This log entry collects the change in volume per atom, distance to the site's neighbours and substitution energy of 8 phosphorus-doped crystals that contain germanium, calculated at the r2SCAN level in GPAW.

| crystal | crystal structure | defect | change in volume (%) | mean distance to neighbours (Å) | substitution energy (eV) |
|---|---|---|---|---|---|
| Ge | diamond | P-doped, cell of 32 atoms | 0.2 | 2.4340 | 0.758 |
| SiGe5 | P3m1 | P-doped, cell of 36 atoms | 0.3 | 2.4369 | 0.534 |
| SiGe | R-3m | P-doped, cell of 32 atoms | -0.8 | 2.4141 | 0.510 |
| Si7Ge | Pm | P-doped, cell of 32 atoms | -0.9 | 2.3453 | 0.323 |
| Si4Ge | Cm | P-doped, cell of 30 atoms | -0.7 | 2.3633 | 0.384 |
| GeC | P3m1 | P-doped, cell of 30 atoms | 3.9 | 2.2597 | 1.957 |
| Si5Ge7 | R3 | P-doped, cell of 24 atoms | -0.1 | 2.3905 | 0.471 |
| Si2Ge | P3m1 | P-doped, cell of 24 atoms | -0.8 | 2.3606 | 0.405 |

At the top of the range sits P-doped GeC, with a change in volume per atom of 3.9 %. P-doped Si7Ge is at the bottom with -0.9 %. As a rule, though with exceptions, the substitution energy is higher in crystals whose change in volume per atom is larger. Compared with P-doped SiGe, P-doped Si4Ge has a larger change in volume per atom, -0.7 % against -0.8 %, and nevertheless a lower substitution energy, 0.384 eV against 0.510 eV.